Computed electron affinity and minimum direct gap of films with (001) faces that contain oxygen

We calculate the electron affinity and minimum direct gap of 13 films with (001) faces that contain oxygen with HSE06, using VASP 6.6.1, and collect the results below. A prior r2SCAN relaxation fixes the structures used here.

```
crystal      crystal structure    film  electron affinity (eV)  minimum direct gap (eV)
Y2HfO5(001)               Cmcm  16.1 Å                   1.180                    4.341
BaCeO3(001)               Pnma  12.4 Å                   2.039                    4.050
ThGeO4(001)             I4_1/a   5.7 Å                   2.326                    5.370
ZrTiO4(001)               C2/m   7.2 Å                   2.727                    4.648
ScNbO4(001)               P2/c   7.6 Å                   3.226                    4.274
KTcO4(001)              I4_1/a   6.3 Å                   3.796                    4.893
TiO2(001)                 C2/m  12.5 Å                   3.892                    4.354
TiGeO4(001)             P2_1/c   4.9 Å                   4.080                    4.159
CdO(001)             rock salt   7.1 Å                   4.603                    2.429
TaVO5(001)              P2_1/m  12.4 Å                   4.966                    2.181
GeO2(001)             P4_12_12  10.8 Å                   5.236                    3.945
NaIO4(001)              I4_1/a  11.7 Å                   5.548                    4.037
PbO2(001)               rutile   8.5 Å                   6.634                    1.014
```

Crystals with a larger electron affinity mostly have a smaller minimum direct gap. One exception is KTcO4(001) compared with BaCeO3(001). Its electron affinity is larger (3.796 eV against 2.039 eV), while its minimum direct gap is larger (4.893 eV against 4.050 eV). ThGeO4(001) also breaks the pattern. It has the larger electron affinity (2.326 eV against 1.180 eV for Y2HfO5(001)), yet its minimum direct gap is larger (5.370 eV against 4.341 eV). ThGeO4(001) tops the table in minimum direct gap with 5.370 eV. PbO2(001) sits at the bottom with 1.014 eV.